Table of point defects in crystals that contain aluminium with maximum gap near the Fermi level and distance to the site's neighbours

The table below lists the maximum gap near the Fermi level and distance to the site's neighbours of 7 point defects in crystals that contain aluminium, all calculated with r2SCAN in VASP.

```json
[
  {"crystal": "AlIn2As3", "crystal structure": "Imm2", "defect": "Hg-doped, cell of 30 atoms", "max. gap near the Fermi level (eV)": 0.571, "mean distance to neighbours (Å)": 2.6295},
  {"crystal": "Al3InSb2AsP", "crystal structure": "Pmm2", "defect": "S-doped, cell of 32 atoms", "max. gap near the Fermi level (eV)": 0.675, "mean distance to neighbours (Å)": 2.5253},
  {"crystal": "AlGaTe2", "crystal structure": "–", "defect": "12.5% Pb, sheet", "max. gap near the Fermi level (eV)": 0.804, "mean distance to neighbours (Å)": 3.0021},
  {"crystal": "AlInP2", "crystal structure": "I-42d", "defect": "Ge-doped, cell of 32 atoms", "max. gap near the Fermi level (eV)": 1.131, "mean distance to neighbours (Å)": 2.4681},
  {"crystal": "Al5As4P", "crystal structure": "R3m", "defect": "Cd-doped, cell of 30 atoms", "max. gap near the Fermi level (eV)": 1.433, "mean distance to neighbours (Å)": 2.6048},
  {"crystal": "AlAs", "crystal structure": "wurtzite", "defect": "Be-doped, cell of 36 atoms", "max. gap near the Fermi level (eV)": 2.090, "mean distance to neighbours (Å)": 2.3039},
  {"crystal": "GaAlN2", "crystal structure": "P3m1", "defect": "4.17% C", "max. gap near the Fermi level (eV)": 2.493, "mean distance to neighbours (Å)": 1.9488}
]
```

On the whole, maximum gap near the Fermi level and distance to the site's neighbours move in opposite directions here. Where the maximum gap near the Fermi level is larger, the distance to the site's neighbours is usually smaller. For AlGaTe2 with 12.5% Pb and Hg-doped AlIn2As3, the maximum gap near the Fermi level is 0.804 eV and 0.571 eV, and the distance to the site's neighbours is 3.0021 Å and 2.6295 Å. Here the crystal with the larger maximum gap near the Fermi level has the larger distance to the site's neighbours, against the tendency. If you sort by distance to the site's neighbours, AlGaTe2 with 12.5% Pb comes out on top with 3.0021 Å and GaAlN2 with 4.17% C at the bottom with 1.9488 Å.